For 12 films that contain scandium, the electron affinity and ionisation energy were calculated with PBEsol using Quantum ESPRESSO, and the results are given below.

| crystal | crystal structure | film | electron affinity (eV) | ionisation energy (eV) |
|---|---|---|---|---|
| Y2ScAlN4(11-20) | R3m | 4.9 Å | 2.96 | 3.314 |
| YSc2N3(010) | Immm | 9.3 Å | 3.31 | 3.359 |
| ScN(001) | rock salt | 6.7 Å | 3.47 | 3.535 |
| ScP(110) | rock salt | 3.7 Å | 4.02 | 4.677 |
| Sc2SnO5(001) | Cmcm | 15.7 Å | 1.97 | 5.347 |
| ScGa2InN4(010) | – | 12 Å, Sc at the surface | 2.51 | 3.529 |
| ScAl5O9(0001) | – | 13 Å, Sc at the surface | 1.03 | 2.885 |
| ScAlO3(11-20) | R3c | 10.1 Å | 2.77 | 6.678 |
| YSc4N5(100) | C2/m | 18.6 Å | 3.62 | 3.837 |
| YSc3InN5(010) | Imm2 | 4.6 Å | 2.76 | 3.773 |
| LiScO2(001) | P4_12_12 | 4.9 Å | 1.68 | 4.923 |
| ScInN2(11-20) | – | 8 Å, N at the surface | 3.95 | 3.993 |

Of all entries, ScAlO3(11-20) has the highest ionisation energy (6.678 eV) and ScAl5O9(0001) the lowest (2.885 eV). Within this table, the electron affinity does not follow the ionisation energy in any clear way.